# Crystals that contain germanium: volume per atom and density

Listed below are 13 crystals that contain germanium with their volume per atom and density. These are calculated values, obtained with r2SCAN in the unnamed code. Unlike the other columns, the mean atomic mass is taken from the formula rather than from the calculations.

| crystal | structure | volume per atom (Å³) | mean atomic mass (u) | density (g/cm³) |
|---|---|---|---|---|
| Zr3HfSi3Ge | Pm | 17.752 | 76.1 | 7.121 |
| Si2Ge4SnPb | Pm | 25.538 | 84.1 | 5.467 |
| GeSn4Te5 | I4 | 31.660 | 118.5 | 6.218 |
| Ti3Nb3SiGe2 | P-62m | 16.229 | 66.2 | 6.772 |
| TiGe | zinc blende | 24.667 | 60.2 | 4.056 |
| Nb2GeSn | P-6m2 | 25.990 | 94.3 | 6.024 |
| Hf2Ge2PI | P4mm | 20.706 | 110.0 | 8.823 |
| Zr2SiGeO8 | Imm2 | 10.709 | 34.3 | 5.313 |
| Si6GeSn | P-42m | 22.067 | 45.0 | 3.385 |
| SiGe7Sn2 | Cm | 24.783 | 77.4 | 5.186 |
| YNbSiGeSe8 | I-4m2 | 25.799 | 76.2 | 4.904 |
| GeSnSe4 | P-42_1m | 25.784 | 84.5 | 5.444 |
| Si5Ge2Sn | Cm | 22.376 | 50.5 | 3.751 |

The volume per atom is largest for GeSn4Te5 and smallest for Zr2SiGeO8, at 31.660 Å³ and 10.709 Å³. Crystals with a higher mean atomic mass tend, on the whole, to have a larger volume per atom as well. For Hf2Ge2PI and YNbSiGeSe8 the tendency is reversed. The mean atomic mass is 110.0 u for Hf2Ge2PI and 76.2 u for YNbSiGeSe8, while the volume per atom is 20.706 Å³ and 25.799 Å³, so that the volume per atom of Hf2Ge2PI is smaller despite its higher mean atomic mass. The mean volume per atom is 25.457 Å³ for the 7 crystals that contain tin, against 19.310 Å³ for the rest.